The table below gives the effective hole mass and minimum direct gap of 8 crystals that contain arsenic, all calculated with PBEsol+D3(BJ) in GPAW. These calculations start from structures relaxed earlier with r2SCAN. These results don't show whether each crystal can be made, and a few of them have only ever existed on paper.

| crystal | structure | hole mass (mₑ) | minimum direct gap (eV) |
|---|---|---|---|
| AlGa2As2P | Cm | 0.198 | 1.3 |
| Al2Ga6AsP7 | P3m1 | 0.314 | 1.3 |
| B3Sb2As | Imm2 | 0.216 | 1.2 |
| Al6SbAsP4 | C222 | 0.311 | 1.1 |
| K2SnAs2 | Ibam | 1.299 | 1.1 |
| Al5SbAs4 | Imm2 | 0.337 | 0.8 |
| Ga6SbAsP4 | C222 | 0.146 | 0.8 |
| Al4Sb2AsP | Pm | 0.208 | 0.4 |

The minimum direct gap does not follow the effective hole mass in any clear way in this set. The effective hole mass is largest for K2SnAs2, at 1.299 mₑ, and smallest for Ga6SbAsP4, at 0.146 mₑ.